Minimum optical phonon frequency, density and maximum zone-centre phonon frequency without LO shift of 15 crystals that contain titanium, from PET-OMAD-S calculations in UPET.

| crystal | min. optical phonon at Γ (cm⁻¹) | density (g/cm³) | max. phonon at Γ, no LO shift (cm⁻¹) |
|---|---|---|---|
| Ti2GeSnS6 (P4/mmm) | −190 | 3.945 | 428 |
| TiWO5 (I4mm) | −181 | 4.255 | 1010 |
| SrCaTi2O6 (P4/mmm) | −127 | 4.595 | 818 |
| Ti4SiC (Imma) | −44 | 4.236 | 606 |
| Ti3Ta2 (P3m1) | 21 | 9.703 | 244 |
| TiSiC (I-4m2) | 26 | 4.250 | 839 |
| TiPtSi2 (Pm) | 57 | 8.203 | 398 |
| Ti3Al3C5 (P6_3/mmc) | 73 | 4.077 | 932 |
| TiPdSi2 (Pmn2_1) | 97 | 6.208 | 393 |
| Ti3NbSi2C2 (Pmm2) | 101 | 4.879 | 721 |
| TiNbAl12W2 (Pmmm) | 107 | 5.691 | 373 |
| HfTiVN3 (P3m1) | 130 | 9.067 | 601 |
| TiAgPd2 (Heusler) | 132 | 10.000 | 196 |
| TiNbSi4 (Amm2) | 159 | 4.917 | 452 |
| TiMoN (R3m) | 188 | 7.351 | 595 |

Density is highest for TiAgPd2 (10.000 g/cm³) and lowest for Ti2GeSnS6 (3.945 g/cm³). On the whole, the higher the density, the lower the maximum zone-centre phonon frequency without LO shift. An exception is SrCaTi2O6: its density is higher than that of Ti2GeSnS6 (4.595 g/cm³ against 3.945 g/cm³), yet its maximum zone-centre phonon frequency without LO shift is higher (818 cm⁻¹ against 428 cm⁻¹). The same holds for HfTiVN3 against TiNbAl12W2, where the density is higher for HfTiVN3 (9.067 g/cm³ against 5.691 g/cm³) while the maximum zone-centre phonon frequency without LO shift is higher (601 cm⁻¹ against 373 cm⁻¹). Similar density, different maximum zone-centre phonon frequency without LO shift: TiWO5 has 4.255 g/cm³ and 1010 cm⁻¹, Ti4SiC has 4.236 g/cm³ and 606 cm⁻¹. The 4 crystals that contain carbon have a mean density of 4.361 g/cm³, the others 6.721 g/cm³. Any negative frequency in the table represents an imaginary phonon mode, meaning that the structure cannot be stable in this form.